### Sheets that contain tellurium: ionisation energy and band gap

Table lists 8 sheets that contain tellurium with ionisation energy and band gap, calculated with rSCAN in VASP 6.6.1. Geometry from a prior relaxation with PBE.

| crystal | ionisation energy (eV) | band gap (eV) |
|---|---|---|
| Pt2TeS3 | 6.03 | 1.5 |
| Bi6Te6Se2S | 5.75 | 1.1 |
| Bi2Te2Se | 5.75 | 1.1 |
| PtTe2 | 5.05 | 0.9 |
| GaSbTe2Se | 5.26 | 0.9 |
| PtTeS | 5.15 | 0.7 |
| SbAsTe2Se | 4.78 | 0.4 |
| InSbTe2Se | 5.24 | 0.2 |

The largest band gap belongs to Pt2TeS3 (1.5 eV) and the smallest to InSbTe2Se (0.2 eV). Where the ionisation energy is higher, the band gap is mostly larger too. Exception: InSbTe2Se has the higher ionisation energy (5.24 eV vs 5.05 eV for PtTe2), but its band gap is smaller (0.2 eV vs 0.9 eV). Similar ionisation energy, different band gap: GaSbTe2Se (5.26 eV, 0.9 eV) and InSbTe2Se (5.24 eV, 0.2 eV). 3 crystals contain antimony. Their mean band gap is 0.5 eV, against 1.1 eV for the rest.